Calculated mean nearest-neighbour distance, maximum zone-centre phonon frequency without LO shift and refractive index of crystals of three elements

The mean nearest-neighbour distance, maximum zone-centre phonon frequency without LO shift and refractive index of 7 crystals of three elements have been calculated with r2SCAN+D3(BJ)-ATM, using the unnamed plane-wave code. The results are collected in the following table.

```
crystal	structure	mean nearest-neighbour distance (Å)	max. phonon at Γ, no LO shift (cm⁻¹)	long-wavelength refractive index
CdH2O2	P-3m1	1.233	3779	1.8
KTaO3	cubic perovskite	2.157	537	2.2
CsTaO3	cubic perovskite	2.222	433	2.4
Ga3AsP2	Imm2	2.365	381	3.1
MgZn3Se4	P3m1	2.456	326	2.4
Ca4Bi2O	I4/mmm	2.695	328	2.9
LaLuSe3	Pnma	2.800	211	2.7
```

The largest mean nearest-neighbour distance in the table is found for LaLuSe3 (2.800 Å), the smallest for CdH2O2 (1.233 Å). Crystals with a higher maximum zone-centre phonon frequency without LO shift tend to have a smaller mean nearest-neighbour distance. An exception is found in Ca4Bi2O and MgZn3Se4: the maximum zone-centre phonon frequency without LO shift of Ca4Bi2O is higher (328 cm⁻¹ against 326 cm⁻¹), yet its mean nearest-neighbour distance is larger (2.695 Å against 2.456 Å).